Using LDA in SIESTA 5.4.2, we obtain the volume per atom and density of 14 crystals of space group P3m1. The table below lists the results.

```
crystal      volume per atom (Å³)  density (g/cm³)
TiSiC2                      11.35              3.7
GaIn3Te2Se2                 30.36              5.7
Zr2Te2SeS                   25.78              5.9
Ag2AuSn                     18.43             12.0
AlGa2As3                    22.53              4.8
AuGe2SbTe5                  26.71              7.6
NbSnSeS3                    20.29              5.3
CoNiCuIr                    11.57             13.4
NbReSe3S                    19.36              7.8
Bi5SbTe7Se2                 31.60              7.8
GaIn2AsP2                   24.16              5.0
Al5Cu2Ag5                   15.01              7.4
Ti2TeSeS2                   20.69              4.9
TaMo3Te7Se                  23.76              8.4
```

CoNiCuIr has the highest density in the table, 13.4 g/cm³, and TiSiC2 has the lowest, 3.7 g/cm³. In this table, the volume per atom does not follow the density in any clear way. Dividing the mean atomic mass (in u) by the volume per atom (in Å³) and multiplying by 1.6605 gives the density in g/cm³. The mean density is 5.2 g/cm³ among the 3 crystals that contain gallium and 7.7 g/cm³ among the others. Not every crystal here is known to exist outside of calculations, and this kind of calculation cannot settle whether it can be made.